The table lists shear modulus, Poisson's ratio, elastic constant C11 and transverse speed of sound for 6 crystals of space group Pm-3m. All values were calculated with AM05 in SIESTA.

```json
[
  {"crystal": "Ba3GeO", "shear modulus (GPa)": 27, "Poisson's ratio": 0.2292, "C11 (GPa)": 81, "transverse speed of sound (km/s)": 2.226},
  {"crystal": "Ba3SnO", "shear modulus (GPa)": 28, "Poisson's ratio": 0.2215, "C11 (GPa)": 77, "transverse speed of sound (km/s)": 2.230},
  {"crystal": "TiO", "shear modulus (GPa)": 58, "Poisson's ratio": 0.3806, "C11 (GPa)": 322, "transverse speed of sound (km/s)": 3.473},
  {"crystal": "Y3InN", "shear modulus (GPa)": 69, "Poisson's ratio": 0.1986, "C11 (GPa)": 188, "transverse speed of sound (km/s)": 3.376},
  {"crystal": "NbO", "shear modulus (GPa)": 160, "Poisson's ratio": 0.2477, "C11 (GPa)": 589, "transverse speed of sound (km/s)": 4.667},
  {"crystal": "Ta3MoC4", "shear modulus (GPa)": 227, "Poisson's ratio": 0.2334, "C11 (GPa)": 789, "transverse speed of sound (km/s)": 4.136}
]
```

At 227 GPa, the shear modulus of Ta3MoC4 is the highest here. The shear modulus of Ba3GeO, 27 GPa, is the lowest. Most pairs of crystals follow one pattern. The one with the higher elastic constant C11 also has the higher shear modulus. Compare Ba3GeO and Ba3SnO. The elastic constant C11 is higher for Ba3GeO (81 GPa) than for Ba3SnO (77 GPa). The shear modulus is lower for Ba3GeO (27 GPa) than for Ba3SnO (28 GPa).